The following table reports calculated elastic constant C33, mean nearest-neighbour distance, shear modulus and elastic constant C44 for 16 crystals that contain cadmium, obtained with PBE in VASP 6.6.1.

```json
[
  {"crystal": "Cs2CdCl4", "structure": "I4/mmm", "C33 (GPa)": 31, "mean nearest-neighbour distance (Å)": 2.899, "shear modulus (GPa)": 7.26, "C44 (GPa)": 4.9},
  {"crystal": "Cs2CdCl2F2", "structure": "I4/mmm", "C33 (GPa)": 55, "mean nearest-neighbour distance (Å)": 2.521, "shear modulus (GPa)": 7.69, "C44 (GPa)": 5.8},
  {"crystal": "ZnCd", "structure": "WC type", "C33 (GPa)": 42, "mean nearest-neighbour distance (Å)": 2.913, "shear modulus (GPa)": 10.28, "C44 (GPa)": 8.8},
  {"crystal": "Cd4Te2SeS", "structure": "P3m1", "C33 (GPa)": 69, "mean nearest-neighbour distance (Å)": 2.709, "shear modulus (GPa)": 13.81, "C44 (GPa)": 11.7},
  {"crystal": "Cd2TeS", "structure": "R3m", "C33 (GPa)": 72, "mean nearest-neighbour distance (Å)": 2.645, "shear modulus (GPa)": 14.23, "C44 (GPa)": 11.9},
  {"crystal": "Cd4TeSe2S", "structure": "P3m1", "C33 (GPa)": 72, "mean nearest-neighbour distance (Å)": 2.667, "shear modulus (GPa)": 13.99, "C44 (GPa)": 12.1},
  {"crystal": "Cd3TeSeS", "structure": "P3m1", "C33 (GPa)": 72, "mean nearest-neighbour distance (Å)": 2.659, "shear modulus (GPa)": 14.19, "C44 (GPa)": 12.5},
  {"crystal": "BeCd2Te2Se", "structure": "P3m1", "C33 (GPa)": 89, "mean nearest-neighbour distance (Å)": 2.552, "shear modulus (GPa)": 17.02, "C44 (GPa)": 14.1},
  {"crystal": "CdS", "structure": "P6_3mc", "C33 (GPa)": 89, "mean nearest-neighbour distance (Å)": 2.570, "shear modulus (GPa)": 17.55, "C44 (GPa)": 14.9},
  {"crystal": "MgCd", "structure": "WC type", "C33 (GPa)": 82, "mean nearest-neighbour distance (Å)": 3.046, "shear modulus (GPa)": 14.63, "C44 (GPa)": 16.7},
  {"crystal": "ZnCdGe2O6", "structure": "R3", "C33 (GPa)": 103, "mean nearest-neighbour distance (Å)": 1.951, "shear modulus (GPa)": 42.94, "C44 (GPa)": 19.6},
  {"crystal": "ZnCdO2", "structure": "P3m1", "C33 (GPa)": 181, "mean nearest-neighbour distance (Å)": 2.064, "shear modulus (GPa)": 25.99, "C44 (GPa)": 20.8},
  {"crystal": "Ca2ZnCdSe4", "structure": "P4/mmm", "C33 (GPa)": 99, "mean nearest-neighbour distance (Å)": 2.897, "shear modulus (GPa)": 28.13, "C44 (GPa)": 22.3},
  {"crystal": "BeCdSeS", "structure": "P3m1", "C33 (GPa)": 149, "mean nearest-neighbour distance (Å)": 2.309, "shear modulus (GPa)": 22.83, "C44 (GPa)": 22.8},
  {"crystal": "CaCd2As2", "structure": "P-3m1", "C33 (GPa)": 79, "mean nearest-neighbour distance (Å)": 2.807, "shear modulus (GPa)": 28.97, "C44 (GPa)": 25.8},
  {"crystal": "Ca2ZnCdS4", "structure": "P4/mmm", "C33 (GPa)": 121, "mean nearest-neighbour distance (Å)": 2.772, "shear modulus (GPa)": 35.65, "C44 (GPa)": 29.9}
]
```

A higher elastic constant C33 is, for most of the crystals, accompanied by a higher shear modulus. Comparing ZnCdO2 and ZnCdGe2O6 shows a deviation from this behaviour, since ZnCdO2 combines a higher elastic constant C33 (181 GPa against 103 GPa) with a shear modulus that is lower (25.99 GPa against 42.94 GPa).